For 10 iodine-doped crystals, the change in volume per atom, maximum gap near the Fermi level and distance to the site's neighbours given here come from HSE06 calculations run in the unnamed code.

| crystal | crystal structure | defect | change in volume (%) | max. gap near the Fermi level (eV) | mean distance to neighbours (Å) |
|---|---|---|---|---|---|
| In2S3 | R-3c | I-doped, cell of 30 atoms | 5.100 | 1.06 | 3.18 |
| ZnHg3Se2S2 | Pmm2 | I-doped, cell of 32 atoms | 3.518 | 0.49 | 3.06 |
| AgInTe2 | I-42d | I-doped, cell of 32 atoms | 1.759 | 0.87 | 3.06 |
| CdSe | rock salt | I-doped, cell of 32 atoms | 2.111 | 0.21 | 3.03 |
| SnS2 | Fd-3m | I-doped, cell of 48 atoms | 1.335 | 1.95 | 3.01 |
| Ga4CdSb4Se | R3m | I-doped, cell of 40 atoms | 2.393 | 0.52 | 2.99 |
| MgSe | wurtzite | I-doped, cell of 72 atoms | 1.585 | 3.47 | 2.95 |
| Mg2Zn2HgSe5 | I-4m2 | I-doped, cell of 50 atoms | 2.267 | 1.66 | 2.93 |
| BaScCuSe3 | Cmcm | I-doped, cell of 36 atoms | 2.013 | 1.52 | 2.86 |
| Zn5Be2Se3S4 | R3m | I-doped, cell of 42 atoms | 1.313 | 2.38 | 2.78 |

I-doped MgSe has the largest maximum gap near the Fermi level in the table (3.47 eV), and I-doped CdSe has the smallest maximum gap near the Fermi level (0.21 eV). As a rule, though not strictly, the change in volume per atom falls as the maximum gap near the Fermi level rises in this table. I-doped In2S3 and I-doped CdSe go against this tendency: I-doped In2S3 has the larger maximum gap near the Fermi level (1.06 eV against 0.21 eV), yet its change in volume per atom is larger (5.100 % against 2.111 %).